For 10 crystals that contain copper I have computed the density, maximum atomic spin moment and mean nearest-neighbour distance with PBE+D3(BJ), using VASP 6.6.1. The results are collected in the table below.

```
crystal   structure  density (g/cm³)  max. spin moment of an atom (μB)  mean nearest-neighbour distance (Å)
CoCuS2        P-6m2             4.91                               1.5                                 2.15
Ni3CuI8        C2/m             6.23                               1.1                                 2.70
CuSO4         F-43m             2.18                               0.6                                 1.55
Mg3CuCl8       P2/m             2.71                               0.5                                 2.47
CuCl2          R-3m             3.79                               0.5                                 2.42
CuCl2          C2/m             3.46                               0.5                                 2.28
InCuBr4        P3m1             5.32                               0.3                                 2.74
ScCuPCl         R3m             3.44                               0.2                                 2.37
BeCuCl4       P-4m2             2.87                               0.1                                 2.14
MgCuPI          R3m             4.63                               0.1                                 2.54
```

I have looked for a pattern linking maximum atomic spin moment and density in these data and found none that is clear.